This table holds 11 films with (0001) faces. Its columns give the electron affinity, ionisation energy and minimum direct gap. All values came from PBEsol calculations in VASP 6.6.1. Before these calculations, the structures were relaxed with PBE.

```
crystal         crystal structure                    film  electron affinity (eV)  ionisation energy (eV)  minimum direct gap (eV)
SnO2(0001)                 P3_221                  10.6 Å                     5.8                   7.505                    1.746
GeO2(0001)                 P3_221                   7.7 Å                     5.8                   8.251                    2.551
SiO2(0001)                 P3_121                   7.3 Å                     5.0                   8.458                    3.526
Ge5S4O6(0001)                   –  10 Å, S at the surface                     4.4                   5.459                    1.872
TlMo3Te3(0001)             P6_3/m                   9.2 Å                     4.3                   4.521                    0.182
ScInO3(0001)                  R-3                  19.4 Å                     3.4                   6.128                    2.744
Li3Bi(0001)              P6_3/mmc                   8.5 Å                     2.2                   3.111                    0.933
Al2O3(0001)                  R-3c                   8.7 Å                     1.8                   6.562                    4.749
K3P(0001)                P6_3/mmc                   5.1 Å                     1.8                   2.095                    0.392
Sc2O3(0001)                  R-3c                   4.8 Å                     1.5                   3.985                    2.975
Y2O3(0001)                   R-3c                  12.7 Å                     1.1                   3.488                    2.480
```

A larger electron affinity generally went with a higher ionisation energy. This was a tendency, not a strict rule. Compare TlMo3Te3(0001) with Al2O3(0001). The electron affinity of TlMo3Te3(0001) was 4.3 eV, that of Al2O3(0001) was 1.8 eV. The ionisation energy came to 4.521 eV and 6.562 eV. So the ionisation energy of TlMo3Te3(0001) was lower, against the tendency.